Here 11 crystals of space group R-3m are compared by their formation energy, density of states near the Fermi level and volume per atom, each value calculated with PBEsol as implemented in VASP 6.6.1.

\begin{tabular}{lrrr}
\hline
crystal & formation energy (eV/atom) & DOS within 0.2 eV of the Fermi level (states/eV per atom) & volume per atom (Å³) \\
\hline
Ti3WC4 & -0.723 & 0.27 & 9.977 \\
Bi2P2S3 & 0.034 & 0.28 & 20.985 \\
Zr2AlN & -1.174 & 0.37 & 16.122 \\
MgZrSb2 & -0.422 & 0.37 & 25.013 \\
AlGa & 0.024 & 0.40 & 16.749 \\
Na6TeC & 0.238 & 0.41 & 27.419 \\
Hf5Si4N & -0.731 & 0.41 & 16.938 \\
NbInS4 & -0.569 & 0.47 & 19.782 \\
Na6SeC & 0.186 & 0.48 & 26.813 \\
BaNa6P & -0.043 & 0.51 & 39.418 \\
TiMo3N4 & -0.740 & 0.55 & 9.705 \\
\hline
\end{tabular}

Formation energy and volume per atom tend to move together here, a higher formation energy mostly coming with a larger volume per atom. Against the tendency, Bi2P2S3 combines a higher formation energy than BaNa6P (0.034 eV/atom against −0.043 eV/atom) with a volume per atom that is smaller (20.985 Å³ against 39.418 Å³).

Likewise, compare AlGa with MgZrSb2. The formation energy of AlGa is higher (0.024 eV/atom versus −0.422 eV/atom), and still its volume per atom of 16.749 Å³ is smaller than that of MgZrSb2, which is 25.013 Å³. At the top of the range stands Na6TeC, with a formation energy of 0.238 eV/atom. At the bottom stands Zr2AlN, with −1.174 eV/atom.